Table entries give the elastic constant C12, elastic constant C13, elastic constant C44 and volume per atom for 8 crystals of two elements. These values come from PBE calculations carried out in VASP 6.6.1.

```
crystal         C12 (GPa)  C13 (GPa)  C44 (GPa)  volume per atom (Å³)
ZrB2 (P6/mmm)        54.4     120.63     250.13                10.289
TaP (WC type)       116.7     157.32     198.33                15.925
Si2Ge (P-3m1)        41.3      31.82      52.20                21.390
In2O3 (P-3m1)       147.3      94.22      51.71                12.996
TeO2 (rutile)       130.2     119.05      48.45                14.806
Si5Pb (P3m1)         43.4      34.40      36.55                23.347
MgCd (WC type)       33.3      30.91      16.71                22.150
Mg3Sb2 (P-3m1)       36.6      21.19      13.45                26.616
```

The volume per atom ranges from 10.289 Å³ for ZrB2 to 26.616 Å³ for Mg3Sb2. Where the elastic constant C44 is higher, the volume per atom is mostly smaller.

The tendency does not hold for TaP and In2O3: TaP has the higher elastic constant C44, 198.33 GPa against 51.71 GPa, but a larger volume per atom, 15.925 Å³ against 12.996 Å³. Si2Ge and TeO2 form a second exception. Si2Ge has the higher elastic constant C44 of the two, at 52.20 GPa against 48.45 GPa. Its volume per atom, however, is larger than that of TeO2, at 21.390 Å³ against 14.806 Å³. The elastic constant C44 hardly separates Si2Ge (52.20 GPa) from In2O3 (51.71 GPa). The volume per atom does, with 21.390 Å³ against 12.996 Å³.